**Formation energy and density of crystals that contain palladium from calculation**

This table gives the formation energy and density of 8 crystals that contain palladium. Every value was computed with r2SCAN+rVV10 using the unnamed plane-wave code.

```
crystal            formation energy (eV/atom)  density (g/cm³)
Pd4W (I4/m)                             -0.09            13.83
AuPd5C2 (C2)                             0.25            11.71
NiPd5C2 (C2)                             0.16            10.25
AuPdSn8 (C222)                          -0.10             8.55
Pd2SiGe (P2_1)                          -0.32             8.51
HfPdS4 (P2/m)                           -1.03             5.59
CoNiPdRuSi8 (R3m)                       -0.33             5.48
K2PdCl4 (P4/mmm)                        -1.66             2.76
```

Values of formation energy range from -1.66 eV/atom for K2PdCl4 up to 0.25 eV/atom for AuPd5C2. In general, a higher formation energy goes with a higher density in this table. For AuPd5C2 (formation energy 0.25 eV/atom, density 11.71 g/cm³) and Pd4W (formation energy -0.09 eV/atom, density 13.83 g/cm³), the tendency fails: the higher formation energy belongs to AuPd5C2, yet its density is lower.